**Crystals of three elements: formation energy, volume per atom and density of states near the Fermi level**

In this experiment 11 crystals of three elements were calculated with optB88-vdW in SIESTA, and their formation energy, volume per atom and density of states near the Fermi level are set out below.

| crystal | formation energy (eV/atom) | volume per atom (Å³) | DOS within 0.2 eV of the Fermi level (states/eV per atom) |
|---|---|---|---|
| Ag2AuRu (Pmm2) | 0.3360 | 16.8 | 0.8 |
| Na6ZnSn2 (C2/m) | -0.2114 | 28.2 | 0.1 |
| CoNiSi4 (P4/mmm) | -0.3400 | 13.3 | 0.2 |
| CaZnSn2 (P4/mmm) | -0.3716 | 24.6 | 0.5 |
| CoNiSi2 (Pmn2_1) | -0.4563 | 12.2 | 0.3 |
| NiIrSi2 (Pmn2_1) | -0.5435 | 13.8 | 0.2 |
| BaCr2As2 (I4/mmm) | -0.5567 | 21.8 | 0.7 |
| TiTaIr2 (P4/mmm) | -0.7772 | 15.6 | 0.6 |
| YScIr4 (F-43m) | -0.8437 | 17.5 | 0.6 |
| TaMoS4 (R3m) | -1.2988 | 18.8 | 0.4 |
| KCuCl3 (cubic perovskite) | -1.3865 | 22.9 | 0.3 |

Whether the volume per atom is high or low tells little about the formation energy of these crystals. Dividing the table by whether the crystals contain silicon gives a mean volume per atom of 13.1 Å³ for the 3 that do and 20.8 Å³ for those that do not. The volume per atom ranges from 12.2 Å³ for CoNiSi2 to 28.2 Å³ for Na6ZnSn2.